Maximum zone-centre phonon frequency without LO shift, density, minimum optical phonon frequency and mean nearest-neighbour distance of crystals that contain tin

Unnamed-code calculations at the PBE level supplied the maximum zone-centre phonon frequency without LO shift, density, minimum optical phonon frequency and mean nearest-neighbour distance of the 12 crystals that contain tin collected here.

```
crystal             max. phonon at Γ, no LO shift (cm⁻¹)  density (g/cm³)  min. optical phonon at Γ (cm⁻¹)  mean nearest-neighbour distance (Å)
Sn2Pb2N3F3 (Pmmm)                                    737            8.156                           −241.7                               2.2804
Sc2SnPbO6 (P4/mmm)                                   678            6.217                           −206.3                               2.1940
SrTi2SnO6 (I-42m)                                    773            5.420                           −178.0                               2.1064
SnPb4Te2S3 (I4mm)                                    203            7.184                            −58.4                               2.9686
K2SnPbBr6 (P4/mmm)                                   151            3.529                            −52.2                               3.1817
Tl2SnPbI6 (P4/mmm)                                   113            4.978                            −37.9                               3.3655
MgSn3 (P6_3/mmc)                                     145            6.032                             24.6                               3.2889
SnPbTeS (R3m)                                        160            6.707                             28.7                               3.0181
Zr2SnC (P6_3/mmc)                                    548            7.159                             65.5                               2.5145
Ni2CuSn (Amm2)                                       240            9.249                             84.0                               2.5766
Si7Sn (R3)                                           459            3.287                             94.2                               2.3880
Mg2HfSnO6 (R3)                                       694            6.314                            163.2                               2.0539
```

Crystals with a larger mean nearest-neighbour distance tend to have a lower maximum zone-centre phonon frequency without LO shift. Sn2Pb2N3F3 and Sc2SnPbO6 do not fit the pattern. The mean nearest-neighbour distance of Sn2Pb2N3F3, 2.2804 Å, is larger than that of Sc2SnPbO6, 2.1940 Å, but its maximum zone-centre phonon frequency without LO shift is higher: 737 cm⁻¹ versus 678 cm⁻¹. No other crystal in the table reaches the mean nearest-neighbour distance of Tl2SnPbI6, 3.3655 Å, and none falls below that of Mg2HfSnO6, 2.0539 Å. In the table, negative phonon frequencies stand for imaginary ones. An imaginary frequency means the structure is not stable in this form.